Crystals of space group Fd-3m and their mean nearest-neighbour distance and shear modulus

Below, the table shows the mean nearest-neighbour distance and shear modulus of 10 crystals of space group Fd-3m, as we calculate them with PET-MAD-S 1.6 in UPET. Unlike the other columns, the mean atomic mass is not a calculated result but follows from the formula.

| crystal | mean nearest-neighbour distance (Å) | mean atomic mass (u) | shear modulus (GPa) |
|---|---|---|---|
| LiAl | 2.7434 | 17 | 38.1 |
| SiO2 | 1.6025 | 20 | 53.7 |
| GeO2 | 1.7125 | 35 | 35.5 |
| LiGa | 2.6760 | 38 | 38.5 |
| ZrHfH4 | 2.0504 | 46 | 25.5 |
| SnO2 | 1.9054 | 50 | 15.2 |
| CsW2N6 | 2.1578 | 65 | 18.5 |
| WS2 | 2.4244 | 83 | 35.6 |
| Al3Te4 | 2.7162 | 84 | 23.2 |
| Ga3Te4 | 2.7359 | 103 | 13.2 |

The highest shear modulus we find is that of SiO2, 53.7 GPa, and the lowest shear modulus is that of Ga3Te4, 13.2 GPa. Most crystals follow one pattern here: the higher the shear modulus, the lower the mean atomic mass. WS2 does not follow this trend. Its shear modulus is higher than that of ZrHfH4 (35.6 GPa against 25.5 GPa), but its mean atomic mass is higher (83 u against 46 u). Likewise, Al3Te4 does not follow the tendency when we compare it with SnO2. Its shear modulus is higher, 23.2 GPa against 15.2 GPa, but its mean atomic mass is higher, 84 u against 50 u. With a shear modulus of 35.5 GPa for GeO2 and 35.6 GPa for WS2, the two crystals are almost equal in this respect, yet the mean atomic mass is 35 u for GeO2 and 83 u for WS2. Here only one element changes, each time to the one below it in the same group, and the shear modulus drops every time (SiO2 53.7 GPa, GeO2 35.5 GPa, SnO2 15.2 GPa).